Calculated values of surface energy and mean nearest-neighbour distance for films with (10-10) faces that contain silver

Calculations with PET-MAD-S 1.6 in UPET gave the surface energy and mean nearest-neighbour distance of 10 films with (10-10) faces that contain silver, which are listed in the table.

| crystal | crystal structure | film | surface energy (J/m²) | mean nearest-neighbour distance (Å) |
|---|---|---|---|---|
| LiAgCl2(10-10) | R-3m | 5.4 Å | 0.3 | 2.4256 |
| LiAgF2(10-10) | R-3m | 5.1 Å | 0.5 | 1.9065 |
| LiAg(10-10) | NiAs type | 7.6 Å | 0.8 | 2.7165 |
| LiAg3(10-10) | P6_3/mmc | 9.8 Å | 0.9 | 2.7864 |
| Ag(10-10) | hcp | 12.4 Å | 1.0 | 2.8641 |
| AlAg(10-10) | R-3m | 6.7 Å | 1.0 | 2.6889 |
| AlAgO2(10-10) | P6_3/mmc | 10.0 Å | 1.0 | 1.9367 |
| Ca3Ag3AsP2(10-10) | P-62m | 18.1 Å | 1.0 | 2.7381 |
| MgAl2AgAu2(10-10) | P-3m1 | 11.6 Å | 1.2 | 2.6359 |
| ScAgGe(10-10) | P-62m | 7.9 Å | 1.5 | 2.6846 |

Across the table, the surface energy ranged from 0.3 J/m² for LiAgCl2(10-10) to 1.5 J/m² for ScAgGe(10-10). In this set, the surface energy did not follow the mean nearest-neighbour distance in any clear way. For AlAg(10-10) the mean nearest-neighbour distance was 2.6889 Å and the surface energy 1.0 J/m². For ScAgGe(10-10) the mean nearest-neighbour distance was close, at 2.6846 Å, but the surface energy was 1.5 J/m². For the 4 entries that contain lithium, the mean surface energy came to 0.6 J/m². For the others it came to 1.1 J/m².